Calculated mean nearest-neighbour distance, formation energy, density of states near the Fermi level and maximum atomic spin moment are given for 8 crystals that contain oxygen. The calculations were done with vdW-DF in SIESTA.

```
crystal    structure  mean nearest-neighbour distance (Å)  formation energy (eV/atom)  DOS within 0.2 eV of the Fermi level (states/eV per atom)  max. spin moment of an atom (μB)
Mn2BiSbO6         Cm                               2.0296                       −1.64                                                        0.1                             3.763
Ti2BiSbO6         Cm                               2.0143                       −2.24                                                        0.4                             0.668
Sr2NbRuO6       I4/m                               2.1522                       −2.73                                                        0.4                             0.738
Sr2TiRuO6       I4/m                               2.1309                       −2.79                                                        0.3                             1.308
Sr2ZrRuO6       I4/m                               2.1659                       −2.85                                                        0.3                             1.353
Sr2HfRuO6       I4/m                               2.1652                       −2.88                                                        0.3                             1.345
TiVO4          I-4m2                               1.9442                       −2.98                                                        0.6                             1.002
TiVO4           Imm2                               1.9125                       −2.98                                                        0.3                             1.000
```

At the top of the range in maximum atomic spin moment stands Mn2BiSbO6, with 3.763 μB. At the bottom stands Ti2BiSbO6, with 0.668 μB. A tendency is seen between density of states near the Fermi level and maximum atomic spin moment. Where the density of states near the Fermi level is higher, the maximum atomic spin moment is mostly smaller. TiVO4 (I-4m2) is an exception. Its density of states near the Fermi level is higher than that of Ti2BiSbO6 (0.6 states/eV per atom against 0.4 states/eV per atom). Yet its maximum atomic spin moment, 1.002 μB, is larger than that of Ti2BiSbO6, 0.668 μB. For Sr2TiRuO6 1.308 μB, Sr2ZrRuO6 1.353 μB, Sr2HfRuO6 1.345 μB, a single element moves down its group. The maximum atomic spin moment does not follow a single direction.